The effective electron mass and minimum direct gap of crystals of three elements

For 7 crystals of three elements, the effective electron mass and minimum direct gap were calculated with PBEsol+SOC using GPAW, and the results are collected in the table below. The calculations were performed on crystal structures that had first been relaxed with PBE.

\begin{tabular}{lrr}
\hline
crystal & electron mass (mₑ) & minimum direct gap (eV) \\
\hline
Ga4As3P (Amm2) & 0.03 & 0.33 \\
Ga3AsP2 (Imm2) & 0.07 & 0.99 \\
GaBP2 (R3m) & 0.32 & 1.11 \\
Al4As3P (Amm2) & 0.30 & 1.24 \\
In2SeS (Pmn2\_1) & 0.32 & 1.35 \\
KScF4 (I-4m2) & 2.12 & 6.05 \\
KAlF4 (I-4m2) & 0.59 & 6.33 \\
\hline
\end{tabular}

The minimum direct gap ranges from 0.33 eV for Ga4As3P to 6.33 eV for KAlF4. On the whole, the effective electron mass is larger where the minimum direct gap is larger.

Compared with GaBP2, Al4As3P has the larger minimum direct gap (1.24 eV against 1.11 eV) and nevertheless the smaller effective electron mass (0.30 mₑ against 0.32 mₑ), contrary to the tendency. The mean minimum direct gap is 0.92 eV for the 4 crystals that contain phosphorus and 4.58 eV for those that do not.